The table lists 9 films with (110) faces with their minimum direct gap and electron affinity. All values were calculated with PBEsol in Quantum ESPRESSO.

```
crystal       crystal structure                     film  minimum direct gap (eV)  electron affinity (eV)
MgTe(110)                     –  12 Å, Te at the surface                     0.60                   4.207
CsCl(110)             rock salt                   12.2 Å                     4.27                   1.245
Ga5B2N7(110)                  –   11 Å, B at the surface                     1.59                   4.942
MgPbSe2(110)                  –   9 Å, Mg at the surface                     1.66                   3.703
SiGe(110)           zinc blende         13.8 Å, H-capped                     0.83                   3.603
ZnO(110)            zinc blende                    6.4 Å                     1.36                   4.680
Li2S(110)          antifluorite                    4.0 Å                     3.46                   1.794
SiC(110)            zinc blende         10.8 Å, H-capped                     1.79                   3.397
SrF2(110)                     –   8 Å, Sr at the surface                     5.64                   0.975
```

The minimum direct gap reaches its maximum for SrF2(110) and its minimum for MgTe(110). The two values are 5.64 eV and 0.60 eV. On the whole, the electron affinity is smaller where the minimum direct gap is larger. This is a tendency, not a law. Not every pair follows this. Ga5B2N7(110) has a minimum direct gap of 1.59 eV, and MgTe(110) one of 0.60 eV. The electron affinity of Ga5B2N7(110) is larger, however, at 4.942 eV compared with 4.207 eV.